**Computed estimated Vickers hardness, maximum zone-centre phonon frequency without LO shift and elastic constant C13 for a set of crystals of space group R3m**

What follows is a table of 9 crystals of space group R3m together with their estimated Vickers hardness, maximum zone-centre phonon frequency without LO shift and elastic constant C13, each value calculated with SevenNet-l3i5+D3(BJ) in SevenNet.

| crystal | estimated Vickers hardness (GPa) | max. phonon at Γ, no LO shift (cm⁻¹) | C13 (GPa) |
|---|---|---|---|
| AlIn3Sb2P2 | 3 | 327.56 | 33.3 |
| Ga3In4As7 | 4 | 236.58 | 37.8 |
| Ga3In2SbAs4 | 3 | 236.34 | 38.9 |
| Ga3In2As4N | 3 | 457.07 | 39.0 |
| Al2In3As3P2 | 4 | 433.38 | 39.0 |
| Al3In2P5 | 5 | 425.27 | 39.7 |
| Ga3In2N5 | 10 | 662.26 | 84.8 |
| Si4GeC5 | 19 | 907.10 | 89.8 |
| Si4SnC5 | 17 | 909.76 | 102.6 |

The highest elastic constant C13 in this set belongs to Si4SnC5 (102.6 GPa), and the lowest elastic constant C13 belongs to AlIn3Sb2P2 (33.3 GPa). As a broad tendency, the crystals with a higher elastic constant C13 are also the ones with a higher maximum zone-centre phonon frequency without LO shift, though not in every case. Not every pair fits the tendency. The elastic constant C13 of Ga3In2SbAs4 (38.9 GPa) is higher than that of AlIn3Sb2P2 (33.3 GPa), but the maximum zone-centre phonon frequency without LO shift of Ga3In2SbAs4, 236.34 cm⁻¹, is lower than the 327.56 cm⁻¹ found for AlIn3Sb2P2. If the crystals that contain arsenic are taken separately, their 4 values of elastic constant C13 average 38.7 GPa, whereas the others average 70.0 GPa. It should be kept in mind that these results do not show whether the crystals can all be made, as some are purely theoretical.